## Maximum shift of a host atom, outward shift of the neighbours and defect formation energy for a set of point defects in crystals that contain cadmium

Calculations with PET-OMat-S in UPET 0.3.1 have given us the maximum shift of a host atom, outward shift of the neighbours and defect formation energy of 16 point defects in crystals that contain cadmium, which are set out in the table below.

| crystal | crystal structure | defect | max. shift of a host atom (Å) | mean outward shift of neighbours (Å) | defect formation energy (eV) |
|---|---|---|---|---|---|
| CdO | wurtzite | Cd vacancy, cell of 35 atoms | 0.9 | 0.34 | 4.88 |
| Ga2CdS4 | I-4 | Cd vacancy, cell of 34 atoms | 0.2 | -0.18 | 3.72 |
| Zn2Cd2SeS3 | P3m1 | Cd vacancy (site 1 of 2), cell of 31 atoms | 0.1 | -0.06 | 3.50 |
| MgZn2CdTe4 | P-4m2 | Mg vacancy, cell of 31 atoms | 0.2 | -0.16 | 3.17 |
| MgZnCd2TeS3 | Pm | Cd vacancy (next to 3 S and 1 Te), cell of 31 atoms | 0.2 | -0.15 | 3.07 |
| MgCdTe2 | R3m | Te vacancy (next to 1 Cd and 3 Mg), cell of 27 atoms | 1.4 | -0.24 | 3.04 |
| ZnCdSe2 | R3m | Se vacancy (next to 1 Cd and 3 Zn), +2% biaxial strain in the (0001) plane, cell of 27 atoms | 1.4 | -0.05 | 2.91 |
| Zn2Cd2TeSe2S | P3m1 | Cd-on-Te antisite, cell of 32 atoms | 0.1 | 0.09 | 2.83 |
| Cd4Se3S | P-43m | Se vacancy, cell of 31 atoms | 0.7 | -0.16 | 2.67 |
| Mg2ZnCdTe4 | P3m1 | Cd vacancy, cell of 31 atoms | 0.2 | -0.14 | 2.29 |
| CdHgS2 | P-4m2 | Hg-on-S antisite, cell of 32 atoms | 0.4 | 0.39 | 2.19 |
| Cd3Te2Se | C2 | Se vacancy, cell of 23 atoms | 1.2 | 0.04 | 2.01 |
| Cd2SeS | P-4m2 | S-on-Se antisite, cell of 32 atoms | 0.1 | -0.09 | -0.05 |
| ZnCd2TeSeS | Pmm2 | Zn-on-Cd antisite (site 1 of 4), cell of 24 atoms | 0.2 | -0.16 | -0.10 |
| CdZnS2 | P-4m2 | Zn-on-Cd antisite, cell of 32 atoms | 0.2 | -0.16 | -0.31 |
| CdHgSeS | R3m | Cd-on-Hg antisite, cell of 28 atoms | 0.0 | -0.02 | -0.99 |

Knowing the outward shift of the neighbours of a crystal in this table tells us little about its defect formation energy. For the rest of the table the mean outward shift of the neighbours is 0.00 Å, whereas for the 4 crystals that contain magnesium it is -0.17 Å. The largest outward shift of the neighbours in the table belongs to the Hg-on-S antisite in CdHgS2 (0.39 Å), and the smallest to the Te vacancy in MgCdTe2 (-0.24 Å). The defect energies are for neutral defects, taking the pure elements as the reservoir for the atoms that are added or removed.